The following table gives calculated lattice parameter c and density of states near the Fermi level for 6 crystals of space group Pmn2_1 that contain carbon. The calculations used r2SCAN as implemented in the unnamed plane-wave code.

```
crystal   c (Å)  DOS within 0.2 eV of the Fermi level (states/eV per atom)
GePb2C   5.8158                                                      0.130
GeSn2C   5.5213                                                      0.057
WMoC     4.6930                                                      0.517
NbWC     4.7944                                                      0.428
Si2GeC   4.9623                                                      0.083
VWC      4.5894                                                      0.495
```

GePb2C shows the largest lattice parameter c in the table (5.8158 Å), while VWC shows the smallest lattice parameter c (4.5894 Å). Crystals with a higher density of states near the Fermi level generally have a smaller lattice parameter c. Take GePb2C and GeSn2C. The density of states near the Fermi level of GePb2C is higher, 0.130 states/eV per atom against 0.057 states/eV per atom, but its lattice parameter c, 5.8158 Å, is larger than that of GeSn2C, 5.5213 Å. A mean lattice parameter c of 5.4331 Å applies to the 3 crystals that contain germanium, while the rest average 4.6923 Å.